**Screening of gallium vacancies: defect formation energy, gap between filled and empty levels and maximum atomic spin moment**

Listed below are the defect formation energy, gap between filled and empty levels and maximum atomic spin moment of 10 gallium vacancies, as obtained from calculations at the PBE level with Quantum ESPRESSO.

| crystal | crystal structure | defect | defect formation energy (eV) | gap between filled and empty levels (eV) | max. spin moment of an atom (μB) |
|---|---|---|---|---|---|
| TiGa2O5 | C2/c | Ga vacancy, cell of 31 atoms | 8.09 | 0.00 | 0.49 |
| Al2GaN3 | Cm | Ga vacancy (site 2 of 2), cell of 23 atoms | 7.03 | 0.10 | 0.53 |
| AlGa2N3 | P6_3mc | Ga vacancy (site 2 of 2), cell of 35 atoms | 6.97 | 0.20 | 0.54 |
| GaIn3N4 | Pm | Ga vacancy, cell of 31 atoms | 6.64 | 0.17 | 0.49 |
| MgAlGaO4 | Imma | Ga vacancy, cell of 27 atoms | 8.70 | 0.00 | 0.38 |
| Ga2SiO5 | Pnma | Ga vacancy (6-fold site), cell of 31 atoms | 9.75 | 0.00 | 0.50 |
| Ga3InP4 | R3m | Ga vacancy (site 3 of 3), cell of 31 atoms | 4.04 | 0.00 | 0.23 |
| AlGa3O6 | R3 | Ga vacancy (site 1 of 3), cell of 39 atoms | 8.45 | 0.06 | 0.42 |
| Ga3PO7 | R3m | Ga vacancy, cell of 32 atoms | 9.52 | 0.05 | 0.51 |
| MgGa2O4 | spinel | Ga vacancy, cell of 27 atoms | 8.85 | 0.00 | 0.40 |

For most pairs of crystals in the table, the one with the larger gap between filled and empty levels also has the larger maximum atomic spin moment. An exception is the Ga vacancy in AlGa3O6. Its gap between filled and empty levels (0.06 eV) is larger than that of the Ga vacancy in Ga2SiO5 (0.00 eV), yet its maximum atomic spin moment, 0.42 μB, is smaller than the 0.50 μB of the Ga vacancy in Ga2SiO5. Of the crystals in the table, 3 contain nitrogen. Their gap between filled and empty levels averages 0.16 eV, against 0.02 eV for the others.